For 10 crystals that contain tellurium, the effective electron mass and band gap were calculated with r2SCAN, using GPAW 26.7.0, and are listed in the table.

| crystal | electron mass (mₑ) | band gap (eV) |
|---|---|---|
| BaTeF6 (Fdd2) | 3.964 | 6.0 |
| Ba2WTeO8 (I-4) | 0.972 | 3.9 |
| TiAlAgTe4 (I-4) | 0.773 | 0.9 |
| Zn5PbTe6 (P3m1) | 0.679 | 0.7 |
| SrGeTeS6 (P-31c) | 0.568 | 0.6 |
| Cs2TeI3Cl3 (Fmm2) | 0.476 | 1.9 |
| CsPt2Te3 (R-3m) | 0.297 | 0.8 |
| Mg4Te3S (Cm) | 0.288 | 2.5 |
| TiOsTe (half-Heusler) | 0.204 | 0.9 |
| GaAgTeS (I2_12_12_1) | 0.129 | 1.1 |

No clear trend links the effective electron mass to the band gap in the data shown. The largest band gap in the table belongs to BaTeF6, at 6.0 eV, and the smallest to SrGeTeS6, at 0.6 eV.